**Band gap, volume per atom and density for a set of crystals of space group Fd-3m**

We computed the band gap, volume per atom and density of 9 crystals of space group Fd-3m with optB88-vdW in CP2K 2026.2. The values are listed below. No calculation is needed for the mean atomic mass, which follows from the formula.

```
crystal  band gap (eV)  volume per atom (Å³)  mean atomic mass (u)  density (g/cm³)
SiO2               6.2                17.183                    20            1.935
Ge3N4              1.7                10.419                    39            6.237
Nb                 0.0                19.080                    93            8.086
GeO2               2.5                21.356                    35            2.712
Ta                 0.0                18.785                   181           15.995
Ge3Sb4             0.0                30.658                   101            5.455
Hf3N4              1.1                13.102                    84           10.709
LiIn               0.0                20.725                    61            4.878
SnO2               1.3                29.488                    50            2.829
```

Looking down the table, one sees that the mean atomic mass mostly runs opposite to the band gap: crystals with a larger band gap usually have a lower mean atomic mass. Hf3N4 is an exception to this trend: its band gap is larger than that of LiIn (1.1 eV against 0.0 eV), yet its mean atomic mass is higher (84 u against 61 u). The band gap decreases at each step of the series SiO2 6.2 eV, GeO2 2.5 eV, SnO2 1.3 eV, in which one element moves down its group while the rest stays the same. If the table is split into the 3 crystals that contain oxygen and the others, the mean band gap is 3.3 eV for the first group and 0.5 eV for the second.